Computed band gap, electron affinity and ionisation energy of films that contain indium

Listed are 11 films that contain indium with their band gap, electron affinity and ionisation energy, as calculated in CP2K with PBE. The structures used here came from an earlier relaxation with PBEsol.

| crystal | crystal structure | film | band gap (eV) | electron affinity (eV) | ionisation energy (eV) |
|---|---|---|---|---|---|
| AlGaIn2O6(11-20) | R-3 | 7.9 Å | 1.4 | 5.18 | 6.6 |
| In2Si2O7(110) | C2/m | 5.2 Å | 2.2 | 5.08 | 7.3 |
| Al2InAsP2(100) | Imm2 | 6.0 Å | 0.5 | 4.98 | 5.5 |
| Ga2InAs2P(100) | Imm2 | 6.1 Å | 0.3 | 4.60 | 4.9 |
| AlInO3(10-10) | P6_3/mmc | 5.6 Å | 1.6 | 4.56 | 6.1 |
| GaInAsN(11-20) | P3m1 | 7.5 Å | 0.6 | 4.42 | 5.0 |
| InAlN2(11-20) | P3m1 | 9.9 Å | 1.1 | 4.22 | 5.3 |
| AlInP2(11-20) | R3m | 8.0 Å | 1.5 | 4.22 | 5.7 |
| InAs(110) | – | 11 Å, As at the surface | 0.7 | 4.16 | 4.8 |
| Ga2In3Sb5(100) | C2 | 20.1 Å | 0.6 | 4.05 | 4.6 |
| ScInN2(11-20) | P3m1 | 7.1 Å | 1.4 | 3.19 | 4.6 |

Where the electron affinity was larger, the ionisation energy was mostly higher too. Against this tendency, Ga2InAs2P(100) had a larger electron affinity than AlInP2(11-20) (4.60 eV and 4.22 eV) but a lower ionisation energy (4.9 eV and 5.7 eV).

With an electron affinity of 4.60 eV, Ga2InAs2P(100) was close to AlInO3(10-10) at 4.56 eV. In ionisation energy, however, the two stood apart, at 4.9 eV and 6.1 eV. Crystals that contain oxygen, 3 in all, averaged 4.94 eV in electron affinity, against 4.23 eV for the remaining ones. The largest electron affinity was found for AlGaIn2O6(11-20), at 5.18 eV. The smallest electron affinity was that of ScInN2(11-20), at 3.19 eV.